Below are 6 crystals that contain germanium with their Debye temperature, elastic constant C44 and mean nearest-neighbour distance. The values were calculated with PBE+D3, using SIESTA 5.4.2.

```
crystal        structure  elastic Debye temperature (K)  C44 (GPa)  mean nearest-neighbour distance (Å)
GeO2            P4_2/mnm                            653     113.68                               1.9143
ZnGeAs2            I-42d                            316      50.53                               2.4631
ZnCu2GeSe4         I-42m                            245      35.22                               2.4138
ZnCu2GeTe4         I-42m                            214      29.68                               2.5842
CaMgGe      half-Heusler                            344      22.51                               2.9185
Cs2GeF6            Fm-3m                            139       5.00                               2.1604
```

The Debye temperature is highest for GeO2 (653 K) and lowest for Cs2GeF6 (139 K). On the whole, the elastic constant C44 is higher where the Debye temperature is higher. An exception is CaMgGe: its Debye temperature is higher than that of ZnCu2GeSe4 (344 K against 245 K), yet its elastic constant C44 is lower (22.51 GPa against 35.22 GPa).